**Table of crystals of space group P-6 with their formation energy and elastic constant C44**

For 11 crystals of space group P-6, the table gives formation energy and elastic constant C44. Everything in it was computed with PET-MAD-S 1.6 in UPET.

```
crystal,formation energy (eV/atom),C44 (GPa)
Ge3Sn3P2N6,0.18,31.99
Ge3Sn3P8,0.08,14.40
Ge3Sn3P6N2,0.06,21.11
SrTiZn6Ge3,-0.22,36.82
Ga2Pt6Ge,-0.46,57.12
GaPt6SiGe,-0.53,53.52
NbVN2,-1.21,182.70
Ta2NbN3,-1.30,181.47
ZrTaN2,-1.50,162.68
La2Br3Cl3,-2.63,24.90
La2Br3F3,-3.41,11.69
```

I don't see any clear relation between the formation energy and the elastic constant C44 in this table. For the 6 crystals that contain germanium, the mean formation energy is -0.15 eV/atom. For all the others it is -2.01 eV/atom. Ge3Sn3P2N6 has the highest formation energy in the table (0.18 eV/atom), and La2Br3F3 has the lowest formation energy (-3.41 eV/atom).